This table gives isotopically pure lattice thermal conductivity at 300 K and elastic constant C44 for 14 crystals of space group R-3m, all values calculated with PET-OMat-S in UPET.

```
crystal,"lattice thermal conductivity at 300 K, single isotopes (W/(m K))",C44 (GPa)
ScAlN2,16.42,128.99
Ba2PI,1.27,13.18
InAlN2,8.68,104.45
MgGeN2,17.32,116.24
SrCN2,7.15,0.33
ScAl2GaN4,8.23,128.52
Y2ScInN4,7.18,83.32
MgSnN2,12.92,89.94
AlCuO2,47.77,32.89
Al2CO,11.75,101.96
Ba2PBr,1.54,14.06
Li4NCl,2.50,25.26
Ca2PBr,2.14,16.29
GaAlN2,13.46,127.09
```

Crystals with a higher isotopically pure lattice thermal conductivity at 300 K generally have a higher elastic constant C44. The tendency does not hold for AlCuO2 and ScAl2GaN4: the isotopically pure lattice thermal conductivity at 300 K of AlCuO2 is higher (47.77 W/(m K) against 8.23 W/(m K)), while its elastic constant C44 is lower (32.89 GPa against 128.52 GPa). The isotopically pure lattice thermal conductivity at 300 K of SrCN2 (7.15 W/(m K)) is close to that of Y2ScInN4 (7.18 W/(m K)), while the elastic constant C44 is 0.33 GPa and 83.32 GPa respectively.